**Crystals of space group P4/mmm that contain rhodium: density and mean nearest-neighbour distance**

This table gives the density and mean nearest-neighbour distance of 7 crystals of space group P4/mmm that contain rhodium. The values come from PBE calculations run in the unnamed plane-wave code. The mean atomic mass was taken from the formula, not from the calculations.

```json
[
  {"crystal": "PtRh", "density (g/cm³)": 16.68, "mean nearest-neighbour distance (Å)": 2.76, "mean atomic mass (u)": 149},
  {"crystal": "Co2Pt3Rh", "density (g/cm³)": 15.97, "mean nearest-neighbour distance (Å)": 2.66, "mean atomic mass (u)": 134},
  {"crystal": "Fe5Pd3Rh2", "density (g/cm³)": 9.77, "mean nearest-neighbour distance (Å)": 2.65, "mean atomic mass (u)": 80},
  {"crystal": "TiAlRh2", "density (g/cm³)": 8.14, "mean nearest-neighbour distance (Å)": 2.65, "mean atomic mass (u)": 70},
  {"crystal": "Al2RhRu", "density (g/cm³)": 7.92, "mean nearest-neighbour distance (Å)": 2.59, "mean atomic mass (u)": 64},
  {"crystal": "Al2CoRh", "density (g/cm³)": 7.11, "mean nearest-neighbour distance (Å)": 2.52, "mean atomic mass (u)": 54},
  {"crystal": "Al2Rh", "density (g/cm³)": 5.11, "mean nearest-neighbour distance (Å)": 2.55, "mean atomic mass (u)": 52}
]
```

PtRh has the largest mean nearest-neighbour distance, with 2.76 Å. Al2CoRh has the smallest, with 2.52 Å. A larger mean nearest-neighbour distance tends to go with a higher mean atomic mass. The rule does not hold for every pair. Against the trend, the mean atomic mass of Al2Rh is lower than that of Al2CoRh, at 52 u against 54 u. This holds although the mean nearest-neighbour distance of Al2Rh is larger, at 2.55 Å against 2.52 Å.